Calculated density, band gap and effective electron mass for crystals that contain oxygen

For 13 crystals that contain oxygen, the density, band gap and effective electron mass were calculated with PBE in VASP and collected in the table below.

```
crystal              density (g/cm³)  band gap (eV)  electron mass (mₑ)
TiGe2SnO6 (R3m)                 5.07           1.41               1.348
Ca2Hf3PbO9 (P4/mmm)             7.67           2.85               0.764
GdScO3 (Pmm2)                   5.73           1.53               0.714
Ca2TaBiO6 (I4/m)                6.50           2.53               0.657
YbMnO2 (R-3m)                   8.96           0.45               0.645
NaSc2NbO6 (P4mm)                3.77           1.87               0.429
Sc2GaInO6 (R32)                 5.18           3.07               0.384
Na4SnO4 (P-1)                   3.25           2.09               0.382
Zr3GeO8 (Pmmm)                  5.31           1.27               0.348
AgSbO2 (Pmc2_1)                 7.01           0.64               0.337
SnPb2O4 (P4_2/mbc)              7.69           2.07               0.325
MgZn2GeO4 (P3m1)                4.54           0.96               0.311
MgZn5O6 (R3)                    5.00           1.12               0.187
```

The highest density was calculated for YbMnO2, at 8.96 g/cm³, and the lowest density for Na4SnO4, at 3.25 g/cm³. Sorting the crystals by density left their values of effective electron mass without any clear pattern. TiGe2SnO6 and MgZn5O6 had nearly the same density, 5.07 g/cm³ and 5.00 g/cm³, but clearly different values of effective electron mass, 1.348 mₑ and 0.187 mₑ.

Some of these crystals exist only on paper, and calculations of this kind did not show whether all of them can be made.